### Selenium vacancies in crystals that contain selenium and their calculated defect formation energy, outward shift of the neighbours and gap between filled and empty levels

The table below lists the defect formation energy, outward shift of the neighbours and gap between filled and empty levels of 11 selenium vacancies in crystals that contain selenium, all calculated with PBE in the unnamed code.

| crystal | crystal structure | defect | defect formation energy (eV) | mean outward shift of neighbours (Å) | gap between filled and empty levels (eV) |
|---|---|---|---|---|---|
| MgZnSe2 | P3m1 | Se vacancy (next to 1 Mg and 3 Zn), cell of 35 atoms | 3.622 | -0.06 | 1.338 |
| Sc3BiTe3Se2S | – | Se vacancy (next to 2 Bi and 4 Sc), sheet, cell of 19 atoms | 2.985 | 0.00 | 0.134 |
| Cd2TeSe | P-4m2 | Se vacancy, cell of 31 atoms | 2.503 | 0.04 | 0.965 |
| PbSe | rock salt | Se vacancy, cell of 31 atoms | 2.192 | -0.06 | 0.000 |
| InCuSe2 | P-4m2 | Se vacancy, cell of 31 atoms | 1.906 | 0.07 | 0.145 |
| Tl3AsSe2S | Cm | Se vacancy, cell of 27 atoms | 1.398 | 0.00 | 0.504 |
| Cu2GeSe3 | Cc | Se vacancy (site 3 of 3), cell of 35 atoms | 1.375 | 0.33 | 0.038 |
| LiSbSe2 | P2_1/m | Se vacancy (1-fold site), cell of 31 atoms | 1.325 | -0.25 | 0.000 |
| GaAuGeSe4 | I-4 | Se vacancy, cell of 34 atoms | 1.229 | 0.43 | 0.593 |
| As2Se3 | – | Se vacancy (site 1 of 3), sheet, cell of 29 atoms | 0.758 | -0.21 | 0.949 |
| ZrSnSe2S2 | – | Se vacancy, sheet, cell of 35 atoms | 0.407 | 0.36 | 0.000 |

At one end of the range stands the Se vacancy in GaAuGeSe4, whose outward shift of the neighbours of 0.43 Å is the largest in the table, and at the other end the Se vacancy in LiSbSe2, with -0.25 Å. No evident connection between the outward shift of the neighbours and the defect formation energy emerges from these data.

Each defect is taken as neutral, and its energy is referred to the pure elements as the source and sink of atoms.